Here are 7 sheets that contain tantalum with their work function and density of states near the Fermi level. None of these numbers were measured. They come from PBE+rVV10L calculations run in VASP.

```
crystal	form	work function (eV)	DOS within 0.2 eV of the Fermi level (states/eV per atom)
TaS2	3 layers	5.98	0.744
ZrTiTaS6	single layer	5.44	0.430
TaSe2	single layer	5.41	0.808
TaSbSe4	single layer	5.18	0.181
Ta2SiS2	single layer	5.08	0.347
Ta2SiSe2	single layer	4.77	0.341
Ta2SiTe2	single layer	4.48	0.285
```

The work function ranges from 4.48 eV for Ta2SiTe2 up to 5.98 eV for TaS2. There is a clear trend. A higher density of states near the Fermi level tends to come with a larger work function. A few crystals may break it. The tendency does not hold for Ta2SiSe2 and TaSbSe4. With 0.341 states/eV per atom against 0.181 states/eV per atom, Ta2SiSe2 has the higher density of states near the Fermi level, but with 4.77 eV against 5.18 eV, its work function is smaller. On average, the work function is 4.78 eV for the 3 crystals that contain silicon, and 5.50 eV for the others.